**Point defects in crystals that contain aluminium: substitution energy and distance to the site's neighbours**

The table below lists the substitution energy and distance to the site's neighbours of 8 point defects in crystals that contain aluminium, all calculated with r2SCAN+rVV10 in the unnamed plane-wave code.

| crystal | crystal structure | defect | substitution energy (eV) | mean distance to neighbours (Å) |
|---|---|---|---|---|
| Li5Al4 | C2/m | Ge-doped, cell of 72 atoms | −0.40 | 2.922 |
| Al3NiCuPt | R3m | Ge-doped, cell of 24 atoms | −0.84 | 2.738 |
| AlCo2Si2 | P-3m1 | Ga-doped, cell of 45 atoms | 0.61 | 2.578 |
| Al5GaAs3P3 | P3m1 | Zn-doped, cell of 48 atoms | 1.43 | 2.412 |
| Ti2AlN | P6_3/mmc | F-doped, cell of 32 atoms | 1.09 | 2.215 |
| MnAl2O4 | spinel | Ag-doped, cell of 56 atoms | 4.74 | 2.138 |
| Ti3VAl2C2 | P3m1 | Mn-doped, cell of 32 atoms | 1.43 | 2.094 |
| AlBP2 | C2/m | C-doped, cell of 48 atoms | 2.09 | 1.849 |

The substitution energy and the distance to the site's neighbours run roughly against each other: a higher substitution energy usually comes with a smaller distance to the site's neighbours. Ge-doped Li5Al4 and Ge-doped Al3NiCuPt go against this trend. Ge-doped Li5Al4 has the higher substitution energy of the two (−0.40 eV against −0.84 eV), yet its distance to the site's neighbours, 2.922 Å, is larger than that of Ge-doped Al3NiCuPt, 2.738 Å. The highest substitution energy in the table belongs to Ag-doped MnAl2O4 (4.74 eV), the lowest to Ge-doped Al3NiCuPt (−0.84 eV). We treat the defects as neutral and give their energies for the exchange of atoms with the pure elements.